# The density of states near the Fermi level, volume per atom and lattice parameter b of crystals of space group C2/m that contain silicon from calculation

The following table gives 13 crystals of space group C2/m that contain silicon together with their density of states near the Fermi level, volume per atom and lattice parameter b, as obtained from PBEsol calculations run in the unnamed code.

| crystal | DOS within 0.2 eV of the Fermi level (states/eV per atom) | volume per atom (Å³) | b (Å) |
|---|---|---|---|
| SiGePb | 0.14 | 26.84 | 4.1753 |
| SiGeSn | 0.03 | 25.27 | 4.1352 |
| HfTiMo2Si4 | 0.30 | 15.07 | 4.0754 |
| FeCo3Si2 | 0.90 | 10.54 | 3.9374 |
| Pd5Si3Ge2 | 0.34 | 15.42 | 3.8814 |
| Co5Si3Ge2 | 0.56 | 11.08 | 3.8582 |
| Ni5Si3Ge2 | 0.48 | 12.45 | 3.7334 |
| HfCoNiSi2 | 0.67 | 13.10 | 3.6905 |
| SiGeC | 0.09 | 14.22 | 3.3864 |
| WMoSi4 | 0.08 | 13.31 | 3.1964 |
| TiMoSi4 | 0.33 | 13.57 | 3.1582 |
| VMoSi4 | 0.35 | 12.90 | 3.1567 |
| VReSi4 | 0.15 | 12.60 | 3.1334 |

The density of states near the Fermi level ranges from 0.03 states/eV per atom for SiGeSn up to 0.90 states/eV per atom for FeCo3Si2. Crystals with a larger volume per atom tend to have a lower density of states near the Fermi level, although the trend is not strict. Look at Pd5Si3Ge2 and WMoSi4 to see that the rule is not strict: Pd5Si3Ge2 has a larger volume per atom (15.42 Å³ against 13.31 Å³), but a higher density of states near the Fermi level (0.34 states/eV per atom against 0.08 states/eV per atom). Averaged over the 3 crystals that contain cobalt, the density of states near the Fermi level is 0.71 states/eV per atom. For the remaining crystals the average is 0.23 states/eV per atom. A similar volume per atom does not guarantee a similar density of states near the Fermi level. HfCoNiSi2 has 13.10 Å³ and WMoSi4 has 13.31 Å³, yet their density of states near the Fermi level values are 0.67 states/eV per atom and 0.08 states/eV per atom.